### Density of states near the Fermi level and net spin moment per atom for a set of crystals of four elements

We calculated the density of states near the Fermi level and net spin moment per atom for 15 crystals of four elements using WC in FLEUR MaX-R8.1, and the results are gathered in the table. The geometries used here come from an earlier relaxation with PBE, not with the method that produced the tabulated values.

| crystal | structure | DOS within 0.2 eV of the Fermi level (states/eV per atom) | net moment per atom (μB) |
|---|---|---|---|
| La2CuSnO6 | R-3 | 0.502 | 0.00 |
| Ba2CaOsO6 | Fm-3m | 0.509 | 0.18 |
| Ba2ZnOsO6 | Fm-3m | 0.482 | 0.20 |
| MnAlInNi | P4/mmm | 0.590 | 0.64 |
| Sr2ZnReO6 | Fm-3m | 0.424 | 0.10 |
| CoNiPdPt | P4mm | 1.175 | 0.82 |
| TiAlNiCu | P4mm | 0.844 | 0.10 |
| Gd2AlCo2As | P4mm | 0.879 | 2.47 |
| NaNdZr2O6 | Fm-3m | 1.770 | 0.30 |
| CrBiPO | P4/nmm | 0.388 | 0.54 |
| ZrHfCr2N4 | P2/m | 0.231 | 0.51 |
| GaTlCo4Re2 | R-3m | 1.018 | 0.42 |
| CoNiCuPt | P4mm | 1.015 | 0.60 |
| TiCr4CN4 | P3m1 | 0.727 | 0.00 |
| LiScFe2O4 | P4/mmm | 0.457 | 0.69 |

A mean net spin moment per atom of 1.08 μB is found for the 4 crystals that contain cobalt, against 0.30 μB for the remaining ones. Within this table, the net spin moment per atom and the density of states near the Fermi level look unrelated.